# Films with (001) faces: calculated electron affinity, band gap and mean nearest-neighbour distance

This table collects our r2SCAN+rVV10 results for the electron affinity, band gap and mean nearest-neighbour distance of 10 films with (001) faces. We run all calculations in the unnamed code.

| crystal | crystal structure | film | electron affinity (eV) | band gap (eV) | mean nearest-neighbour distance (Å) |
|---|---|---|---|---|---|
| NaMgF3(001) | Pnma | 10.7 Å | 1.599 | 6.82 | 2.0097 |
| BaMoO4(001) | I4_1/a | 9.5 Å | 2.791 | 4.40 | 1.9252 |
| PbS(001) | rock salt | 12.1 Å | 2.941 | 1.69 | 2.7126 |
| ZrSiO4(001) | I4_1/a | 10.5 Å | 3.172 | 4.56 | 1.7276 |
| TiO2(001) | I4_1/amd | 7.2 Å | 4.567 | 1.92 | 1.9276 |
| CdO(001) | rock salt | 18.8 Å | 4.813 | 0.19 | 2.3407 |
| MoPbO4(001) | I4_1/a | 9.0 Å | 4.351 | 2.74 | 1.8989 |
| ZnMoO4(001) | P2/c | 4.9 Å | 4.472 | 3.67 | 1.7876 |
| NbNiO4(001) | P2/c | 9.9 Å | 7.000 | 0.57 | 1.8579 |
| TaInO4(001) | P2/c | 10.3 Å | 3.718 | 3.33 | 1.9346 |

Crystals with a larger electron affinity mostly have a smaller band gap. ZnMoO4(001) and PbS(001) go against this tendency: ZnMoO4(001) has the larger electron affinity (4.472 eV against 2.941 eV), yet its band gap is larger, 3.67 eV against 1.69 eV. The electron affinity is largest for NbNiO4(001), at 7.000 eV, and smallest for NaMgF3(001), at 1.599 eV.